# A look at density and volume per atom in crystals of four elements

Using VASP 6.6.1 and PBE, we calculated the density and volume per atom for 7 crystals of four elements, and the table shows the results. The mean atomic mass is not a calculated result. It follows directly from each crystal's formula.

```json
[
  {"crystal": "Cs2InBiCl6 (Fm-3m)", "mean atomic mass (u)": 80, "density (g/cm³)": 3.53, "volume per atom (Å³)": 37.7},
  {"crystal": "AlGaIn2N4 (Cm)", "mean atomic mass (u)": 48, "density (g/cm³)": 5.89, "volume per atom (Å³)": 13.5},
  {"crystal": "Sr2TaInO6 (P4/mmm)", "mean atomic mass (u)": 57, "density (g/cm³)": 6.65, "volume per atom (Å³)": 14.2},
  {"crystal": "Fe3CoNi2P3 (Amm2)", "mean atomic mass (u)": 49, "density (g/cm³)": 7.35, "volume per atom (Å³)": 11.0},
  {"crystal": "Al2SbP2N (I-4m2)", "mean atomic mass (u)": 42, "density (g/cm³)": 3.71, "volume per atom (Å³)": 18.8},
  {"crystal": "Ti4Al2CN (P-6m2)", "mean atomic mass (u)": 34, "density (g/cm³)": 4.14, "volume per atom (Å³)": 13.6},
  {"crystal": "Sr2NiReO6 (Fm-3m)", "mean atomic mass (u)": 52, "density (g/cm³)": 6.83, "volume per atom (Å³)": 12.6}
]
```

The volume per atom generally moves against the density. Crystals with a higher density mostly show a smaller volume per atom, even if not all of them do. Compare Sr2TaInO6 with AlGaIn2N4. Sr2TaInO6 has a higher density, 6.65 g/cm³ against 5.89 g/cm³, and still its volume per atom, at 14.2 Å³, is larger than that of AlGaIn2N4, at 13.5 Å³. Sr2TaInO6 is the denser of the two even though each of its atoms has more room. The reason is that its atoms are heavier on average, 57 u against 48 u for AlGaIn2N4. Density is mean atomic mass divided by volume per atom, so the heavier atoms more than make up for the extra volume. Volumes from PBE tend to be a little larger than measured, which makes the densities come out slightly low.